Calculated volume per atom and density of crystals that contain calcium

The following table gives the volume per atom and density of 8 crystals that contain calcium, as calculated with PBE in GPAW. Unlike the other columns, the mean atomic mass was derived from the formula of each crystal rather than calculated.

```
crystal    structure  mean atomic mass (u)  volume per atom (Å³)  density (g/cm³)
CaZrTe3     P6_3/mmc                 102.8                32.658             5.23
SrCaCd2      Heusler                  88.1                31.076             4.71
Ca5Ge3H       I4/mcm                  46.6                24.332             3.18
CaTiS3          P4mm                  36.8                24.088             2.54
CaPb2TeO6      Fm-3m                  67.8                14.611             7.71
SrCaPt3O8        R3m                  64.7                14.134             7.60
BaCaTi2O6      Fm-3m                  36.9                12.452             4.92
CaMgB8        Pmn2_1                  15.1                 9.427             2.66
```

In most cases, a higher density was accompanied by a higher mean atomic mass. An exception to this tendency was CaPb2TeO6: its density was higher than that of CaZrTe3 (7.71 g/cm³ against 5.23 g/cm³), yet its mean atomic mass was lower (67.8 u against 102.8 u). CaZrTe3 was less dense than CaPb2TeO6 even though its atoms were heavier. The explanation was the volume per atom, which was 32.658 Å³ for CaZrTe3 compared with 14.611 Å³ for CaPb2TeO6. Another exception involved SrCaPt3O8 and SrCaCd2. Although SrCaPt3O8 had the higher density, at 7.60 g/cm³ against 4.71 g/cm³ for SrCaCd2, its mean atomic mass of 64.7 u was lower than the 88.1 u found for SrCaCd2. The lower density of SrCaCd2 despite its heavier atoms followed from their larger volume per atom: 31.076 Å³ for SrCaCd2 and 14.134 Å³ for SrCaPt3O8.